## Crystals that contain aluminium, calculated volume per atom and Poisson's ratio

Listed below are 16 crystals that contain aluminium together with their volume per atom and Poisson's ratio. All values were calculated with SevenNet-0 using SevenNet.

```
crystal	structure	volume per atom (Å³)	Poisson's ratio
TaNb2Al7Co2	Cm	15.181	0.397
Al6Co2Pt2RhRu	I4mm	13.285	0.396
Zr2Hf2TiAlN6	C2	11.240	0.307
Li2Al2SiGe3O12	P1	10.768	0.293
V6AlSn	Pm-3	14.618	0.356
InAlN2	P3m1	13.302	0.312
V2AlGaO6	R3	10.050	0.389
Al3BSbAs3	Ima2	22.084	0.321
AlCoNi	P3m1	11.784	0.340
AlGaBiSb	Pmm2	31.836	0.349
MnAlSi	P4/nmm	13.895	0.419
AlFeNi6	P4/mmm	11.097	0.360
TiAlCoCu	P4mm	13.128	0.379
HfZn3AlGa2	C2/m	18.344	0.330
YSc4Al2N7	Cm	11.247	0.267
CaAlAsO	P6_3mc	19.151	0.266
```

Among the listed crystals, the volume per atom is largest for AlGaBiSb, at 31.836 Å³, and smallest for V2AlGaO6, at 10.050 Å³. The Poisson's ratio cannot be told from the volume per atom here, since no clear relation between the two is found. AlFeNi6 and YSc4Al2N7 are almost alike in volume per atom (11.097 Å³, 11.247 Å³) but clearly apart in Poisson's ratio (0.360, 0.267). Among the listed crystals, 3 contain gallium. Their mean volume per atom is 20.077 Å³, against 13.906 Å³ for the others.